The table below lists the electron affinity, minimum direct gap and ionisation energy of 10 films that contain oxygen, all calculated with TPSS in VASP. Before any of these values were calculated, the structures were relaxed using r2SCAN.

<table>
<tr><th>crystal</th><th>crystal structure</th><th>film</th><th>electron affinity (eV)</th><th>minimum direct gap (eV)</th><th>ionisation energy (eV)</th></tr>
<tr><td>RbO(100)</td><td>Immm</td><td>8.3 Å</td><td>0.823</td><td>1.042</td><td>1.865</td></tr>
<tr><td>CsRbO2(100)</td><td>Imm2</td><td>10.5 Å</td><td>0.890</td><td>1.039</td><td>1.929</td></tr>
<tr><td>Cs2O(11-20)</td><td>R-3m</td><td>18.6 Å</td><td>1.048</td><td>1.077</td><td>2.052</td></tr>
<tr><td>ZnO(110)</td><td>zinc blende</td><td>9.7 Å</td><td>4.601</td><td>1.218</td><td>5.819</td></tr>
<tr><td>In2O3(0001)</td><td>R-3c</td><td>9.7 Å</td><td>4.734</td><td>1.528</td><td>6.261</td></tr>
<tr><td>TaNO(001)</td><td>P2_1/c</td><td>10.3 Å</td><td>4.911</td><td>2.005</td><td>6.896</td></tr>
<tr><td>CsReO4(001)</td><td>I4_1/amd</td><td>7.3 Å</td><td>2.812</td><td>4.492</td><td>7.273</td></tr>
<tr><td>GeO2(101)</td><td>rutile</td><td>7.3 Å</td><td>5.114</td><td>2.190</td><td>7.304</td></tr>
<tr><td>GeSnO4(010)</td><td>Cmmm</td><td>6.6 Å</td><td>6.114</td><td>1.594</td><td>7.706</td></tr>
<tr><td>SiGeO4(100)</td><td>Cmmm</td><td>6.1 Å</td><td>4.652</td><td>3.596</td><td>8.248</td></tr>
</table>

The ionisation energy spans the range from 1.865 eV for RbO(100) to 8.248 eV for SiGeO4(100). Where the ionisation energy is higher, the minimum direct gap is usually larger as well. The comparison of GeSnO4(010) with CsReO4(001) goes against the trend. With 7.706 eV to 7.273 eV, GeSnO4(010) has the higher ionisation energy, but with 1.594 eV to 4.492 eV, its minimum direct gap is the smaller of the two.